## Crystals of three elements: volume per atom, density of states near the Fermi level, minimum optical phonon frequency and maximum zone-centre phonon frequency without LO shift

This entry records volume per atom, density of states near the Fermi level, minimum optical phonon frequency and maximum zone-centre phonon frequency without LO shift for 13 crystals of three elements. None of the values are measured: each comes from a PBE calculation in the unnamed plane-wave code.

| crystal | structure | volume per atom (Å³) | DOS within 0.2 eV of the Fermi level (states/eV per atom) | min. optical phonon at Γ (cm⁻¹) | max. phonon at Γ, no LO shift (cm⁻¹) |
|---|---|---|---|---|---|
| Cr2CN | P4/mmm | 8.661 | 0.733 | 104.0 | 555.93 |
| TiTaN2 | P-3m1 | 10.433 | 0.563 | 186.5 | 520.78 |
| Zr2NbO6 | P-3m1 | 10.920 | 0.669 | 101.1 | 552.16 |
| MnRh2Ge | Heusler | 14.012 | 0.504 | 159.4 | 235.26 |
| Ti2MnOs | Heusler | 14.124 | 0.652 | 199.9 | 292.90 |
| Ni2AuSn | P4/mmm | 14.958 | 0.630 | 55.9 | 200.80 |
| HfWSi2 | P-6m2 | 16.446 | 0.458 | 106.8 | 390.09 |
| LaPd2P2 | I4/mmm | 17.799 | 0.312 | 73.1 | 371.92 |
| In2Ni3Sb2 | Cm | 18.420 | 0.463 | 86.6 | 228.24 |
| CuAuSn2 | P-6m2 | 21.512 | 0.348 | 45.0 | 213.25 |
| TaInS2 | P6_3/mmc | 21.582 | 0.405 | 13.6 | 382.93 |
| BaRu2As2 | I4/mmm | 21.692 | 0.362 | 73.5 | 267.28 |
| Si2SnPb5 | P3m1 | 36.397 | 0.272 | 16.0 | 407.53 |

By and large, the volume per atom falls as the density of states near the Fermi level rises. Crystals whose density of states near the Fermi level is higher tend to have a volume per atom that is smaller. Compare TaInS2 and LaPd2P2. Although TaInS2 has the higher density of states near the Fermi level (0.405 states/eV per atom, with 0.312 states/eV per atom for LaPd2P2), its volume per atom is larger, at 21.582 Å³ against 17.799 Å³. Density of states near the Fermi level runs from 0.272 states/eV per atom for Si2SnPb5 up to 0.733 states/eV per atom for Cr2CN.